**Crystals that contain tin: density and mean nearest-neighbour distance**

The table below contains 10 crystals that contain tin. For each of them it gives the density and mean nearest-neighbour distance, which were calculated with LDA using CP2K 2026.2.

<table>
<tr><th>crystal</th><th>structure</th><th>density (g/cm³)</th><th>mean nearest-neighbour distance (Å)</th></tr>
<tr><td>SnO2</td><td>P6_3/mmc</td><td>3.06</td><td>1.88</td></tr>
<tr><td>GeSn3C4</td><td>Pmm2</td><td>6.66</td><td>1.98</td></tr>
<tr><td>GeSnC2</td><td>Cm</td><td>6.76</td><td>2.00</td></tr>
<tr><td>KYSn2O6</td><td>Amm2</td><td>6.04</td><td>2.10</td></tr>
<tr><td>Cu2SnS3</td><td>Cc</td><td>4.98</td><td>2.27</td></tr>
<tr><td>Ge2Sn2Pb3C3</td><td>R3m</td><td>8.39</td><td>2.33</td></tr>
<tr><td>Ge4SnTe2S3</td><td>I4mm</td><td>5.52</td><td>2.59</td></tr>
<tr><td>Ge3SnTe2S2</td><td>P4/mmm</td><td>5.75</td><td>2.81</td></tr>
<tr><td>SnTe</td><td>rock salt</td><td>6.70</td><td>3.13</td></tr>
<tr><td>Mg6InSn</td><td>P4/mmm</td><td>3.59</td><td>3.14</td></tr>
</table>

The largest mean nearest-neighbour distance in the table belongs to Mg6InSn, at 3.14 Å. The smallest belongs to SnO2, at 1.88 Å. The mean nearest-neighbour distance does not follow the density in any clear way here. GeSnC2 and SnTe are a useful pair to compare. Their density is nearly equal, 6.76 g/cm³ and 6.70 g/cm³, while the mean nearest-neighbour distance differs clearly, 2.00 Å and 3.13 Å.